## The mean nearest-neighbour distance and surface energy of films that contain oxygen

Calculations with MACE-MPA-0 in MACE give the mean nearest-neighbour distance and surface energy of the 12 films that contain oxygen collected in the table.

| crystal | crystal structure | film | mean nearest-neighbour distance (Å) | surface energy (J/m²) |
|---|---|---|---|---|
| Cd2As2O7(110) | C2/m | 16.4 Å | 1.817 | 0.4 |
| ZrGeO4(001) | I4_1/a | 10.5 Å | 1.856 | 0.9 |
| TaCrO4(100) | Pmn2_1 | 7.6 Å | 1.875 | 1.4 |
| Ti2N2O(010) | Cc | 5.2 Å | 1.883 | 1.3 |
| HfTiO4(001) | C2/m | 21.7 Å | 1.958 | 0.9 |
| SnO2(001) | rutile | 6.5 Å | 2.007 | 1.7 |
| ScInO3(11-20) | R3m | 5.1 Å | 2.015 | 1.1 |
| InCuO2(11-20) | P3m1 | 5.2 Å | 2.019 | 0.6 |
| Zn3SO2(110) | Cmc2_1 | 10.2 Å | 2.026 | 0.5 |
| SrZrO2(11-20) | R3m | 3.6 Å | 2.152 | 0.4 |
| ZrHfCO(11-20) | R3m | 4.9 Å | 2.189 | 2.3 |
| BaSrO2(11-20) | P-6m2 | 3.6 Å | 2.438 | 0.4 |

Of all the crystals listed, BaSrO2(11-20) has the largest mean nearest-neighbour distance (2.438 Å) and Cd2As2O7(110) the smallest (1.817 Å). The mean nearest-neighbour distance and the surface energy of these crystals do not appear to be related in any clear way. The mean nearest-neighbour distance of SnO2(001) (2.007 Å) is close to that of Zn3SO2(110) (2.026 Å). Their surface energy, however, differs clearly: 1.7 J/m² against 0.5 J/m².